The table below gives the effective electron mass and band gap of 9 crystals that contain oxygen, calculated with PBE+D3(BJ) in CP2K 2026.2. Before these calculations, the crystal structures were relaxed with LDA. Unlike the other values, the mean atomic mass is fixed by the formula and was not calculated.

```
crystal            electron mass (mₑ)  mean atomic mass (u)  band gap (eV)
SiCO4 (Cmmm)                    0.477                    17          2.249
AlGa2InO6 (R3)                  0.260                    38          2.883
LaAlO3 (R-3c)                   0.581                    43          3.938
Mg2PbO4 (spinel)                0.168                    46          1.025
La2AlGaO6 (R-3)                 0.920                    47          4.383
Sr2CuBrO2 (R-3m)                0.929                    58          2.650
BaSrCuBrO2 (R-3m)               0.962                    67          2.522
BaSrCuBrO2 (R3m)                0.957                    67          2.532
Ba2CuBrO2 (R-3m)                0.879                    75          2.341
```

At 0.962 mₑ, the effective electron mass of BaSrCuBrO2 (R-3m) is the largest in the table. The effective electron mass of Mg2PbO4, at 0.168 mₑ, is the smallest. The effective electron masses and mean atomic masses broadly rise together: crystals with a larger effective electron mass mostly show a higher mean atomic mass. The tendency does not hold for SiCO4 and Mg2PbO4. Here the crystal with the larger effective electron mass, SiCO4 (0.477 mₑ against 0.168 mₑ), has the lower mean atomic mass (17 u against 46 u). The 4 crystals that contain bromine have a mean effective electron mass of 0.932 mₑ, against 0.481 mₑ for the rest.